The table lists the change in volume per atom and distance to the site's neighbours of 8 point defects in crystals that contain silicon, calculated with PET-OMAD-S in UPET.

| crystal | crystal structure | defect | change in volume (%) | mean distance to neighbours (Å) |
|---|---|---|---|---|
| Ta2Si | I4/mcm | 12.5% Sn | 2.71 | 2.7215 |
| Ti3TaSi4 | Pmmm | 6.25% Sn | 2.33 | 2.8761 |
| W2MoSi6 | C222 | 25% Nb | 1.19 | 2.6318 |
| Zr3Cu4Si2 | P-62m | 16.7% As | 0.31 | 2.4920 |
| HfSiC2 | P6_3mc | Ga-doped, +0.8% biaxial strain in the (0001) plane, cell of 32 atoms | 0.24 | 2.0972 |
| SiGeSn2 | R-3m | 12.5% Ga | −0.26 | 2.5739 |
| NbSi3C4 | P3m1 | N-doped, cell of 32 atoms | −0.66 | 1.9995 |
| LaSi | Cmcm | 6.25% Zr | −1.76 | 3.3427 |

A clear trend of the distance to the site's neighbours with the change in volume per atom is not found for these crystals.